The table that follows gathers 14 crystals that contain arsenic together with their longitudinal speed of sound, Poisson's ratio and estimated Vickers hardness. The values are not measured but calculated, with MACE-MPA-0 as implemented in MACE.

```
crystal,structure,longitudinal speed of sound (km/s),Poisson's ratio,estimated Vickers hardness (GPa)
B3SbAsP,Imm2,6.948,0.322,9.48
Al2Ga3AsP4,Cm,6.289,0.286,6.43
Al8In2As5P5,Cm,6.096,0.308,5.48
Al8SbAs4PN2,Fmm2,5.966,0.349,4.58
Ga6SbAs2P3,Pm,4.971,0.275,5.44
Al2InBAs4,Cm,4.870,0.314,4.26
Ga2InAs2P,I-4m2,4.617,0.293,4.61
Ga2In4As3P3,Cm,4.491,0.307,4.11
Ga4BSb2As3,R3m,4.426,0.288,4.68
In5As4N,R3m,3.935,0.351,2.96
In4As3N,P-43m,3.844,0.363,2.74
GaInSbAs,Pmm2,3.794,0.300,3.30
AlIn3Sb3As,R3m,3.719,0.316,2.89
GaIn4Sb3As2,R3m,3.647,0.313,2.94
```

No crystal in the table exceeds B3SbAsP in estimated Vickers hardness (9.48 GPa), and none falls below In4As3N (2.74 GPa). On the whole, crystals with a higher estimated Vickers hardness also have a higher longitudinal speed of sound, although the rule is not without exceptions.

A counterexample: Ga4BSb2As3 (estimated Vickers hardness 4.68 GPa, longitudinal speed of sound 4.426 km/s) and Al2InBAs4 (estimated Vickers hardness 4.26 GPa, longitudinal speed of sound 4.870 km/s). The estimated Vickers hardness of Ga4BSb2As3 is higher, yet its longitudinal speed of sound is lower. The mean estimated Vickers hardness is 3.70 GPa for the 9 crystals that contain indium and 6.12 GPa for all the others.